For 18 crystals of space group P3m1 that contain tellurium, the lattice parameter a and density were calculated with LDA in SIESTA 5.4.2 and are given below. Unlike the other columns, the mean atomic mass does not come from the calculations but from the formula.

```
crystal       a (Å)  mean atomic mass (u)  density (g/cm³)
Ga2SiTe        4.11                 73.78            4.872
Mg2Cd4Te3Se3   4.37                 93.16            5.254
Al2Ga5InTe8    4.06                 96.14            5.399
W3MoTe2Se6     3.33                114.71            9.231
HfTeSe         3.76                128.35            8.304
AlGe2SbTe5     4.15                103.56            6.280
GaInTe2        4.16                109.94            5.766
Ga2TeSe        3.92                 86.50            5.426
Cd2SnTeSe2     4.13                104.85            7.081
ZrSn2Te3SeS2   3.84                 94.95            6.043
BiSbTe2        4.30                146.48            7.424
AlCuTe2        4.23                 86.43            5.352
Zn5HgTe3S3     4.09                 83.87            5.734
Ti2TeSe3       3.49                 76.71            5.722
Ti2Mo2Te7Se    3.56                104.98            7.169
CdHg2Te3       4.59                149.40            7.274
Cd6TeSe5       4.29                 99.74            5.955
Mg2TeS         4.24                 52.07            3.179
```

CdHg2Te3 has the largest lattice parameter a in the table (4.59 Å), and W3MoTe2Se6 has the smallest lattice parameter a (3.33 Å). Density and lattice parameter a show no consistent trend with respect to each other here.

A similar density does not imply a similar lattice parameter a: Ti2Mo2Te7Se has 7.169 g/cm³ and 3.56 Å, CdHg2Te3 has 7.274 g/cm³ and 4.59 Å. Splitting the table into the 4 crystals that contain cadmium and the rest gives mean lattice parameters a of 4.34 Å and 3.95 Å. These calculations do not show whether all of these crystals can be made. Some exist only on paper.